### Crystals with the wurtzite structure: density and volume per atom

This brief covers 15 crystals with the wurtzite structure. Their density and volume per atom were calculated with BLYP, run in VASP. Mean atomic masses are given for reference and follow from the formulae.

| crystal | mean atomic mass (u) | density (g/cm³) | volume per atom (Å³) |
|---|---|---|---|
| MgS | 28.18 | 1.98 | 23.7 |
| SiC | 20.05 | 3.09 | 10.8 |
| AlN | 20.49 | 3.15 | 10.8 |
| BN | 12.41 | 3.40 | 6.1 |
| MgTe | 75.95 | 3.52 | 35.8 |
| ZnS | 48.72 | 3.79 | 21.3 |
| GaP | 50.35 | 3.81 | 22.0 |
| CdS | 72.23 | 4.33 | 27.7 |
| GaAs | 72.32 | 4.75 | 25.3 |
| InAs | 94.87 | 4.99 | 31.6 |
| CdSe | 95.69 | 5.00 | 31.8 |
| ZnO | 40.69 | 5.28 | 12.8 |
| CuO | 39.77 | 5.48 | 12.1 |
| GaN | 41.87 | 5.69 | 12.2 |
| CdO | 64.20 | 6.01 | 17.7 |

The largest volume per atom belongs to MgTe and the smallest volume per atom to BN. As a tendency, a larger volume per atom goes with a higher mean atomic mass. For MgS and GaN the order is different: MgS has the larger volume per atom (23.7 Å³ versus 12.2 Å³), while its mean atomic mass (28.18 u) is lower than that of GaN (41.87 u). With one element replaced by the next one down its group each time, the volume per atom rises throughout: GaN 12.2 Å³, GaP 22.0 Å³, GaAs 25.3 Å³. Averaged over the 3 crystals that contain nitrogen, the volume per atom is 9.7 Å³. The remaining crystals average 22.7 Å³.